### Maximum atomic spin moment and maximum gap near the Fermi level of point defects in crystals that contain oxygen: calculated values

This table collects maximum atomic spin moment and maximum gap near the Fermi level for 6 point defects in crystals that contain oxygen, all obtained from PBE+D3 calculations in SIESTA.

| crystal | crystal structure | defect | max. spin moment of an atom (μB) | max. gap near the Fermi level (eV) |
|---|---|---|---|---|
| GeO2 | P3_221 | 16.7% Al | 0.31 | 2.76 |
| Mg2Zn3O5 | R3m | 6.67% N | 0.44 | 1.01 |
| MgZn5O6 | P3m1 | 5.56% N | 0.67 | 1.10 |
| SrCu2O2 | I4_1/amd | 12.5% N | 0.28 | 1.53 |
| MgZn2O3 | P6_3mc | Zn vacancy (site 1 of 2), cell of 35 atoms | 0.39 | 1.44 |
| GeSn3O8 | Immm | Sn vacancy (site 2 of 2), cell of 23 atoms | 0.59 | 0.30 |

Crystals with a larger maximum gap near the Fermi level mostly have a smaller maximum atomic spin moment. Compare GeO2 with 16.7% Al and SrCu2O2 with 12.5% N. The maximum gap near the Fermi level is 2.76 eV for GeO2 with 16.7% Al and 1.53 eV for SrCu2O2 with 12.5% N, and the maximum atomic spin moment is 0.31 μB for GeO2 with 16.7% Al and 0.28 μB for SrCu2O2 with 12.5% N. The crystal with the larger maximum gap near the Fermi level thus has the larger maximum atomic spin moment, against the tendency.